## Calculated Poisson's ratio and volume per atom of crystals of four elements

Below are Poisson's ratio and volume per atom for 20 crystals of four elements. These are calculated values, obtained with PET-OMat-S in UPET.

```
crystal,structure,Poisson's ratio,volume per atom (Å³)
MnCoNi2B2,Cm,0.313,8.96
Ti2Ta2VN5,I4mm,0.303,10.03
ScInB2O6,R-3,0.293,10.59
BaHfAl2O6,R3,0.251,11.53
MnFeNi5Pt,Pmmm,0.281,11.88
Al2Ga3InN6,P31m,0.242,11.96
Ta6AlSiC4,P-6m2,0.252,13.18
TaWMo2Si8,Cmm2,0.195,13.89
CoPdPt2Si4,Pm,0.315,14.35
NbNi2PtSi4,Pm,0.360,14.40
MnCoPdPt5,Pmm2,0.319,14.82
Hf2NiPtSi4,Pm,0.346,15.03
K2CoAgF6,Fm-3m,0.369,15.38
CrAlCdS4,Imma,0.328,19.72
Y2MgNiAu,Cmmm,0.342,22.09
Th2LaCd3Ir3,Amm2,0.371,22.98
Y3Au3SeS5,R3,0.379,25.16
Zn2Pb2As3P,C2,0.285,26.89
TaGaCd2As4,Pmm2,0.378,26.98
Mg2Cd2Te3S,Pmm2,0.334,32.37
```

For Mg2Cd2Te3S the volume per atom is 32.37 Å³, the largest value here. For MnCoNi2B2 it is 8.96 Å³, the smallest value. Where the Poisson's ratio is higher, the volume per atom is mostly larger too. NbNi2PtSi4 and Zn2Pb2As3P go against this tendency. NbNi2PtSi4 has the higher Poisson's ratio of the two (0.360 against 0.285). Yet its volume per atom is smaller: 14.40 Å³ against 26.89 Å³. The Poisson's ratio is 0.281 for MnFeNi5Pt and 0.285 for Zn2Pb2As3P, almost equal. The volume per atom, however, is 11.88 Å³ and 26.89 Å³.